**Table of densities of states near the Fermi level, crystals of four elements**

This table covers 8 crystals of four elements. The columns give densities of states near the Fermi level, calculated with LAK in VASP. Before these calculations, the structures had been relaxed with r2SCAN. Unlike the other values, the mean atomic mass is fixed by the formula.

| crystal | structure | mean atomic mass (u) | DOS within 0.2 eV of the Fermi level (states/eV per atom) |
|---|---|---|---|
| InAuTeSe | R3m | 129.6 | 0.515 |
| GaIn4Sb4As | R-3m | 109.1 | 0.577 |
| In2NiCu2Ag3 | R3m | 92.4 | 0.275 |
| HfNiIr2Si4 | Pm | 91.7 | 0.427 |
| Y2TaAs3O | Immm | 85.6 | 0.087 |
| Hf2NbWC4 | C2/m | 85.2 | 0.304 |
| Ba2TaSnO6 | P4/mmm | 67.0 | 0.058 |
| WMo2Si5Ge | Cm | 65.4 | 0.066 |

GaIn4Sb4As has the highest density of states near the Fermi level in the table, 0.577 states/eV per atom. The lowest density of states near the Fermi level belongs to Ba2TaSnO6, with 0.058 states/eV per atom. Crystals with a higher density of states near the Fermi level mostly have a higher mean atomic mass as well. GaIn4Sb4As does not follow this. Its density of states near the Fermi level is higher than that of InAuTeSe, 0.577 states/eV per atom against 0.515 states/eV per atom. Yet its mean atomic mass is lower: 109.1 u against 129.6 u. The crystals that contain indium number 3. Their density of states near the Fermi level is 0.456 states/eV per atom on average, against 0.188 states/eV per atom for the others.